### Band gap, ionisation energy and electron affinity across sheets that contain selenium

For 12 sheets that contain selenium, band gap, ionisation energy and electron affinity were calculated with HSE06@PBE using GPAW 26.7.0. The results are tabulated below. The crystal structures were relaxed beforehand with rev-vdW-DF2.

| crystal | form | band gap (eV) | ionisation energy (eV) | electron affinity (eV) |
|---|---|---|---|---|
| GeSnSe2 | 4 layers | 1.01 | 4.90 | 3.886 |
| PtSnSe4 | single layer | 1.80 | 6.02 | 4.223 |
| PbSe | 4 layers | 1.35 | 4.75 | 3.399 |
| ZrSeS | 3 layers | 1.49 | 6.30 | 4.809 |
| PbSeO3 | single layer | 4.87 | 6.82 | 1.952 |
| WSe2 | 5 layers | 1.49 | 5.03 | 3.517 |
| Ge2TeSe | single layer | 0.90 | 4.36 | 3.462 |
| Ge4TeSe3 | 2 layers | 0.97 | 4.45 | 3.477 |
| PtSn3Se8 | single layer | 1.45 | 6.22 | 4.776 |
| Sn2TeSe | 2 layers | 1.04 | 4.40 | 3.359 |
| PdSeO3 | 2 layers | 2.53 | 6.30 | 3.765 |
| ZrSe2 | 2 layers | 1.21 | 5.98 | 4.775 |

The highest ionisation energy is found for PbSeO3 and the lowest ionisation energy for Ge2TeSe, at 6.82 eV and 4.36 eV. The ionisation energy and the band gap largely follow each other: a higher ionisation energy usually comes with a larger band gap.

Against this tendency, ZrSeS has a higher ionisation energy than PtSnSe4 (6.30 eV against 6.02 eV) and still a smaller band gap (1.49 eV against 1.80 eV). Separating the 3 crystals that contain tellurium gives a mean ionisation energy of 4.40 eV for them and 5.81 eV for the rest.